For 9 films with (11-20) faces, the density of states near the Fermi level and work function were calculated with PBEsol in SIESTA 5.4.2. The results are given in the following table. Structural relaxation was carried out in advance with PBE, not with the method used for the values reported here.

| crystal | crystal structure | film | DOS within 0.2 eV of the Fermi level (states/eV per atom) | work function (eV) |
|---|---|---|---|---|
| ZrHfCN(11-20) | R3m | 8.2 Å | 0.26 | 2.885 |
| FeSb(11-20) | NiAs type | 6.0 Å | 1.63 | 4.353 |
| TaC(11-20) | WC type | 6.1 Å | 0.45 | 3.691 |
| Nb2CN(11-20) | R-3m | 4.7 Å | 0.58 | 3.888 |
| TaNbC2(11-20) | P-6m2 | 4.6 Å | 0.60 | 3.592 |
| MoP(11-20) | WC type | 8.1 Å | 0.91 | 4.552 |
| MoN(11-20) | P6_3/mmc | 5.7 Å | 0.58 | 4.009 |
| Re(11-20) | hcp | 9.7 Å | 0.69 | 3.988 |
| Bi(11-20) | – | 14 Å, Bi at the surface | 0.28 | 3.925 |

The highest density of states near the Fermi level in the table belongs to FeSb(11-20) (1.63 states/eV per atom). The lowest belongs to ZrHfCN(11-20) (0.26 states/eV per atom). A tendency is apparent: where the work function is larger, the density of states near the Fermi level is usually higher as well. One exception is Bi(11-20), compared with TaNbC2(11-20). Although the work function of Bi(11-20) is larger (3.925 eV against 3.592 eV), its density of states near the Fermi level (0.28 states/eV per atom) is lower than that of TaNbC2(11-20) (0.60 states/eV per atom).